**Maximum atomic spin moment and band gap on the k-point mesh for a set of crystals of three elements**

We report calculated maximum atomic spin moment and band gap on the k-point mesh for 9 crystals of three elements. Calculations used r2SCAN in VASP. Crystal structures were relaxed beforehand with PBE+U. Gaps under 0.1 eV are given as zero.

```
crystal,structure,max. spin moment of an atom (μB),gap on the k-point mesh (eV)
V3ZnO6,Cmmm,1.51,0.0
Zn3Ni9O16,C2,1.61,0.0
AlNi2F9,P-3m1,2.13,0.0
Ti2CoO4,spinel,2.46,0.0
Ba2CoO3,C2/c,2.48,1.5
CoRh2O4,spinel,2.58,1.2
Cr2PtO5,Cmcm,2.82,0.2
Sr4Mn2O7,Cmce,3.60,2.1
Mn2HgF6,P4_2/mnm,4.61,0.9
```

Crystals with a larger maximum atomic spin moment tend to have a larger band gap on the k-point mesh. For Cr2PtO5 and Ba2CoO3 the trend does not hold: Cr2PtO5 has the larger maximum atomic spin moment (2.82 μB, 2.48 μB for Ba2CoO3), and its band gap on the k-point mesh of 0.2 eV is smaller than the 1.5 eV of Ba2CoO3. Maximum atomic spin moment is almost the same for Ti2CoO4 and Ba2CoO3 (2.46 μB, 2.48 μB), whereas their band gap on the k-point mesh values are 0.0 eV and 1.5 eV.